Density of states near the Fermi level, formation energy and volume per atom of crystals that contain niobium

All values of density of states near the Fermi level, formation energy and volume per atom in this table come from PBE+D3(BJ) calculations performed with VASP 6.6.1 on 10 crystals that contain niobium.

```
crystal,DOS within 0.2 eV of the Fermi level (states/eV per atom),formation energy (eV/atom),volume per atom (Å³)
NbWO4 (P-6m2),0.434,-2.0604,11.89
TaNbO4 (Cm),0.542,-2.2890,12.38
NbS2 (CdI2 type),0.543,-1.1423,18.22
TiNb2Se2S4 (P-3m1),0.490,-1.1255,19.01
HfNbS4 (P2/m),0.386,-1.3764,19.68
NbInS4 (P-6m2),0.962,-0.5872,20.11
HfNbPtSe6 (P3m1),0.342,-0.8131,21.98
NbBiBr (P3m1),0.643,-0.3286,24.19
NbBiTe2Se2 (P-6m2),0.677,-0.3473,25.03
NbSbCl8 (C2/m),0.276,-0.9941,26.67
```

There is a general tendency for the volume per atom to be larger where the formation energy is higher. This does not hold for NbInS4 compared with NbSbCl8. With a higher formation energy, -0.5872 eV/atom versus -0.9941 eV/atom, NbInS4 nonetheless has a smaller volume per atom, 20.11 Å³ versus 26.67 Å³. At the upper end of the range of formation energy lies NbBiBr with -0.3286 eV/atom, and at the lower end TaNbO4 with -2.2890 eV/atom.